Calculations with SevenNet-l3i5 in SevenNet provide the Debye temperature, density, Poisson's ratio and longitudinal speed of sound of 19 crystals that contain phosphorus, which are given in the table below.

| crystal | elastic Debye temperature (K) | density (g/cm³) | Poisson's ratio | longitudinal speed of sound (km/s) |
|---|---|---|---|---|
| W3PN2 (P-62c) | 418.64 | 14.50 | 0.3503 | 5.91 |
| TaWMo2As2P2 (Pmm2) | 350.64 | 10.07 | 0.3164 | 5.10 |
| TaWMo2As2P2 (Pm) | 344.98 | 10.03 | 0.3159 | 5.02 |
| Th2AsPTe2 (P-4m2) | 185.37 | 8.45 | 0.3536 | 3.49 |
| Ru2SiP (Pmc2_1) | 388.80 | 7.89 | 0.2804 | 5.08 |
| Ni2PI (Pmn2_1) | 217.97 | 6.29 | 0.3850 | 3.94 |
| InTlP2 (R3m) | 244.59 | 5.83 | 0.2328 | 3.78 |
| Rb2Cd8As5P (Pm) | 171.97 | 5.44 | 0.2981 | 2.93 |
| Ga4In2SbAs4P (Pm) | 258.41 | 5.10 | 0.2799 | 4.18 |
| Ga4In2AsP5 (Cm) | 332.53 | 4.43 | 0.2542 | 4.99 |
| Ga5AsP4 (R3m) | 351.84 | 4.26 | 0.2731 | 5.27 |
| AlIn4P5 (R3m) | 335.24 | 4.21 | 0.2540 | 5.18 |
| Li2NbPO6 (R3) | 483.06 | 3.88 | 0.3036 | 5.89 |
| AlGa4InP6 (P3m1) | 366.31 | 3.86 | 0.2732 | 5.52 |
| Al2Ga3InP6 (Pm) | 390.12 | 3.60 | 0.2707 | 5.85 |
| Al3As2P (Imm2) | 381.94 | 3.23 | 0.3028 | 6.09 |
| B4P3N (P-43m) | 967.57 | 3.06 | 0.1869 | 10.29 |
| Al4AsP3 (R3m) | 456.03 | 2.67 | 0.2955 | 7.07 |
| Al6GaBP8 (F-43m) | 524.69 | 2.65 | 0.2857 | 7.73 |

- The highest density is found for W3PN2 and the lowest for Al6GaBP8.
- A tendency can be seen in the table: a higher longitudinal speed of sound mostly comes with a lower density.
- An exception is W3PN2. Its longitudinal speed of sound of 5.91 km/s exceeds the 4.99 km/s of Ga4In2AsP5, but its density, 14.50 g/cm³, is higher than that of Ga4In2AsP5, 4.43 g/cm³.
- A mean density of 11.53 g/cm³ is found for the 3 crystals that contain tungsten, compared with 4.68 g/cm³ for the rest.
- W3PN2 and Al2Ga3InP6 have nearly the same longitudinal speed of sound (5.91 km/s and 5.85 km/s) but clearly different densities: 14.50 g/cm³ and 3.60 g/cm³.